### Films that contain molybdenum: calculated density of states near the Fermi level and work function

The values below are density of states near the Fermi level and work function of 8 films that contain molybdenum, computed with PBE+rVV10L as implemented in VASP. The crystal structures were relaxed beforehand with a different method, PBEsol.

\begin{tabular}{lrrrr}
\hline
crystal & crystal structure & film & DOS within 0.2 eV of the Fermi level (states/eV per atom) & work function (eV) \\
\hline
PtMo(001) & Pmma & 19.7 Å & 0.798 & 5.232 \\
TiMoSi(001) & – & 7 Å, Mo at the surface & 0.743 & 4.809 \\
WMoN2(10-10) & P-3m1 & 9.8 Å & 0.454 & 4.516 \\
MoGe2(001) & I4/mmm & 8.2 Å & 0.696 & 4.442 \\
W11Mo2(001) & – & 8 Å, Mo at the surface & 0.813 & 4.372 \\
W3Mo2(110) & C2/m & 4.2 Å & 1.024 & 4.356 \\
WMo(110) & Cmme & 5.1 Å & 1.030 & 4.345 \\
Ti3MoCN(010) & Imm2 & 4.2 Å & 0.837 & 3.522 \\
\hline
\end{tabular}

Crystals with a larger work function mostly have a lower density of states near the Fermi level, though not without exception. Compare PtMo(001) and WMoN2(10-10): the work function is 5.232 eV for PtMo(001) and 4.516 eV for WMoN2(10-10), yet the density of states near the Fermi level of PtMo(001), 0.798 states/eV per atom, is higher than that of WMoN2(10-10), 0.454 states/eV per atom. The largest work function in the table belongs to PtMo(001) (5.232 eV), the smallest to Ti3MoCN(010) (3.522 eV).